# Crystals of space group I-42m compared by mean nearest-neighbour distance, effective hole mass, effective electron mass and density

The table below lists 8 crystals of space group I-42m with their mean nearest-neighbour distance, effective hole mass, effective electron mass and density, all of them calculated with HSE06 in VASP 6.6.1.

\begin{tabular}{lrrrr}
\hline
crystal & mean nearest-neighbour distance (Å) & hole mass (mₑ) & electron mass (mₑ) & density (g/cm³) \\
\hline
TiCu2HgS4 & 2.3241 & 0.71 & 0.64 & 5.1 \\
CdAg2I4 & 2.8339 & 0.62 & 0.28 & 5.0 \\
CdCu2I4 & 2.6742 & 0.61 & 0.27 & 5.1 \\
LiMg2AlSe4 & 2.4609 & 0.67 & 0.22 & 3.3 \\
GaCd2CuS4 & 2.3691 & 0.78 & 0.18 & 4.6 \\
GaAgHg2S4 & 2.3961 & 0.41 & 0.12 & 6.2 \\
GaAgHg2Se4 & 2.5197 & 0.18 & 0.05 & 6.8 \\
GaAgHg2Te4 & 2.7144 & 0.15 & 0.04 & 6.8 \\
\hline
\end{tabular}

The effective hole mass and the effective electron mass go the same way on the whole, in that the larger the one, the larger the other, as a rule rather than without fail. The tendency does not hold for every pair. GaCd2CuS4 has the larger effective hole mass (0.78 mₑ against 0.62 mₑ for CdAg2I4), yet its effective electron mass of 0.18 mₑ is smaller than that of CdAg2I4, at 0.28 mₑ.